The table lists the maximum gap near the Fermi level and maximum atomic spin moment of 9 point defects in crystals that contain boron, all calculated with HSE06 in VASP 6.6.1. The crystal structures were relaxed beforehand with PBE, a different method from the one used here.

| crystal | crystal structure | defect | max. gap near the Fermi level (eV) | max. spin moment of an atom (μB) |
|---|---|---|---|---|
| AlGaB4N6 | P3m1 | 6.25% Si | 1.9 | 0.1 |
| BN | I-4m2 | B vacancy, −2% biaxial strain in the (001) plane, cell of 31 atoms | 3.2 | 0.5 |
| YScB2O6 | R-3 | Y vacancy, cell of 39 atoms | 5.1 | 0.3 |
| AlBN2 | – | O-doped, sheet, cell of 32 atoms | 4.0 | 0.0 |
| BAs | zinc blende | B vacancy, cell of 53 atoms | 0.6 | 0.3 |
| AlB2P3 | Cmc2_1 | Hg-doped, cell of 72 atoms | 1.3 | 0.1 |
| B2AsN | P-4m2 | N vacancy, cell of 31 atoms | 0.6 | 0.1 |
| FeBO3 | R-3c | Zn-doped, cell of 40 atoms | 2.9 | 4.3 |
| YFe3B4O12 | R32 | 8.33% N | 1.8 | 4.3 |

Averaged over the 3 crystals that contain oxygen, the maximum gap near the Fermi level is 3.3 eV, against 1.9 eV for the rest. Plot maximum atomic spin moment against maximum gap near the Fermi level for this set and you get a scatter without an obvious trend.